This table holds ionisation energy and mean nearest-neighbour distance for 11 films with (001) faces, all calculated in GPAW at the r2SCAN level.

```
crystal     crystal structure    film  ionisation energy (eV)  mean nearest-neighbour distance (Å)
BiVO4(001)             I4_1/a  11.6 Å                     7.5                                 1.82
BaCl2(001)               Pnma  18.7 Å                     6.9                                 3.10
CsI3(001)                Pnma   5.0 Å                     6.3                                 3.16
AlAs(001)                Pa-3   7.0 Å                     5.9                                 2.42
GaAs(001)                Pa-3   3.5 Å                     5.7                                 2.40
CsI(001)            rock salt  11.7 Å                     5.7                                 3.87
AgCl(001)           rock salt  13.6 Å                     5.7                                 2.75
MgO(001)            rock salt  10.5 Å                     5.5                                 2.10
AlN(001)            rock salt   4.0 Å                     5.1                                 2.02
CaSe(001)           rock salt  11.8 Å                     5.0                                 2.94
BaS(001)            rock salt  16.1 Å                     4.4                                 3.17
```

Of all entries, BiVO4(001) shows the highest ionisation energy (7.5 eV) and BaS(001) the lowest (4.4 eV). No clear link between ionisation energy and mean nearest-neighbour distance appears in these data. AlN(001) and CaSe(001) have nearly the same ionisation energy (5.1 eV, 5.0 eV) but clearly different mean nearest-neighbour distance (2.02 Å, 2.94 Å).